# Calculated maximum gap near the Fermi level and maximum atomic spin moment of phosphorus-doped crystals

The table lists 14 phosphorus-doped crystals together with their maximum gap near the Fermi level and maximum atomic spin moment. All values were calculated with HSE06 in VASP. The crystal structures were relaxed beforehand with r2SCAN.

```
crystal  crystal structure                            defect  max. gap near the Fermi level (eV)  max. spin moment of an atom (μB)
Ni2SiO4             spinel         P-doped, cell of 56 atoms                                4.08                              1.71
ZnS               wurtzite         P-doped, cell of 36 atoms                                2.59                              0.22
CrBO3                 R-3c         P-doped, cell of 40 atoms                                2.50                              2.95
Al2SiO5               Pnma         P-doped, cell of 32 atoms                                2.34                              0.38
LiCrO2                R-3m         P-doped, cell of 28 atoms                                2.29                              2.88
Mg2GeO4             spinel         P-doped, cell of 56 atoms                                1.50                              0.38
BaZrO3    cubic perovskite         P-doped, cell of 40 atoms                                1.38                              0.33
CsLaS2                R-3m         P-doped, cell of 28 atoms                                1.31                              0.32
InCuO2                R-3m         P-doped, cell of 28 atoms                                1.28                              0.22
ZnO            zinc blende         P-doped, cell of 32 atoms                                1.24                              0.26
CaTe2                 Pa-3         P-doped, cell of 24 atoms                                1.23                              0.27
WTeSe                    –  P-doped, sheet, cell of 36 atoms                                0.89                              0.20
CdHgS2                 R3m         P-doped, cell of 28 atoms                                0.69                              0.12
SiGe              wurtzite         P-doped, cell of 36 atoms                                0.43                              0.07
```

Next we compare the maximum gap near the Fermi level with the maximum atomic spin moment. Crystals with a larger maximum gap near the Fermi level mostly have a larger maximum atomic spin moment as well. P-doped ZnS and P-doped BaZrO3 run against this tendency. Although P-doped ZnS has the larger maximum gap near the Fermi level (2.59 eV, compared with 1.38 eV for P-doped BaZrO3), its maximum atomic spin moment of 0.22 μB is smaller than the 0.33 μB of P-doped BaZrO3. Some crystals here contain oxygen, namely 8 of them. Their maximum gap near the Fermi level averages 2.08 eV. The rest average 1.19 eV.